## Films with (100) faces: mean nearest-neighbour distance and surface energy

The 8 films with (100) faces in the following table were each treated with PET-MAD-S 1.6 in UPET, and the table shows the calculated mean nearest-neighbour distance and surface energy.

| crystal | crystal structure | film | mean nearest-neighbour distance (Å) | surface energy (J/m²) |
|---|---|---|---|---|
| Ag2S3(100) | Fdd2 | 9.0 Å | 2.2547 | 0.390 |
| Cd3Br4F2(100) | I4/mmm | 11.9 Å | 2.4107 | 0.167 |
| Hf4TiC5(100) | C2/m | 13.9 Å | 2.1846 | 4.227 |
| CdHgS2(100) | Pmn2_1 | 4.2 Å | 2.4578 | 0.283 |
| Cs2NF(100) | Imm2 | 5.6 Å | 2.5142 | -1.209 |
| Zn4CdTe4S(100) | Imm2 | 8.7 Å | 2.5034 | 0.348 |
| Hf4N3(100) | I4/mmm | 4.5 Å | 2.2272 | 1.826 |
| HfTa4C5(100) | C2/m | 13.7 Å | 2.1381 | 3.743 |

There is a general tendency for the mean nearest-neighbour distance to fall as the surface energy rises: a higher surface energy mostly goes with a smaller mean nearest-neighbour distance. Compare Zn4CdTe4S(100) with Cd3Br4F2(100): Zn4CdTe4S(100) has the higher surface energy (0.348 J/m² against 0.167 J/m²) but the larger mean nearest-neighbour distance (2.5034 Å against 2.4107 Å).